For 9 crystals with the Heusler structure, we calculated the entropy at 298 K and lattice parameter a with PET-OMAD-S, using UPET. The results are collected in the table below. The mean atomic mass needs no calculation beyond the formula of each crystal.

```
crystal,entropy at 298 K (J/(K·mol of atoms)),a (Å),mean atomic mass (u)
Ga2IrRu,33.2,6.00,108
HfAlCu2,35.0,6.14,83
Mg2AgRh,33.2,6.33,65
Y2ZnHg,46.0,7.20,111
BeAlNi2,22.6,5.49,38
Li2MgPb,34.6,6.74,61
LiHfPd2,36.5,6.29,100
TiAlCu2,31.1,5.96,50
ZrAlCu2,34.0,6.17,61
```

The entropy at 298 K is highest for Y2ZnHg (46.0 J/(K·mol of atoms)) and lowest for BeAlNi2 (22.6 J/(K·mol of atoms)). Crystals with a larger lattice parameter a tend to have a higher entropy at 298 K as well, though not necessarily without exceptions. Compare Mg2AgRh and HfAlCu2. Mg2AgRh has the larger lattice parameter a, 6.33 Å against 6.14 Å, yet the entropy at 298 K of Mg2AgRh, at 33.2 J/(K·mol of atoms), is lower than the 35.0 J/(K·mol of atoms) of HfAlCu2. Averaged over the 4 crystals that contain aluminium, the entropy at 298 K is 30.7 J/(K·mol of atoms). For the remaining crystals it is 36.7 J/(K·mol of atoms).